## Calculated volume per atom, minimum direct gap and density of crystals that contain iodine

For 10 crystals that contain iodine, the volume per atom, minimum direct gap and density were calculated with PBE+D3(BJ) using CP2K 2026.2 and are given below. Mean atomic masses are obtained from the chemical formula, not from the calculations.

| crystal | structure | volume per atom (Å³) | minimum direct gap (eV) | mean atomic mass (u) | density (g/cm³) |
|---|---|---|---|---|---|
| CsSnIBr2 | Amm2 | 42.590 | 0.3 | 108 | 4.20 |
| HgI2 | P4_2/nmc | 40.877 | 1.0 | 151 | 6.15 |
| Cs6IBrO2 | P4/mmm | 40.474 | 0.2 | 104 | 4.25 |
| CdI2 | P-3m1 | 36.114 | 2.4 | 122 | 5.61 |
| AgI | zinc blende | 34.618 | 1.4 | 117 | 5.63 |
| AgI | P4/nmm | 30.317 | 1.3 | 117 | 6.43 |
| K3IO | Pm-3m | 29.403 | 1.1 | 52 | 2.94 |
| BaHI | P4/nmm | 28.758 | 3.2 | 88 | 5.11 |
| MgInS2I | P2/m | 26.527 | 1.3 | 66 | 4.13 |
| Ag3SI | R3 | 22.793 | 0.9 | 97 | 7.03 |

As a tendency, the mean atomic mass is higher for the crystals with a larger volume per atom. CsSnIBr2 does not follow this tendency: its volume per atom is larger than that of CdI2 (42.590 Å³ compared with 36.114 Å³), yet its mean atomic mass is lower (108 u compared with 122 u). K3IO is also an exception: its volume per atom is larger than that of Ag3SI (29.403 Å³ against 22.793 Å³), yet its mean atomic mass is lower (52 u against 97 u). In this set, Ag3SI has the smallest volume per atom, 22.793 Å³, and CsSnIBr2 the largest, 42.590 Å³.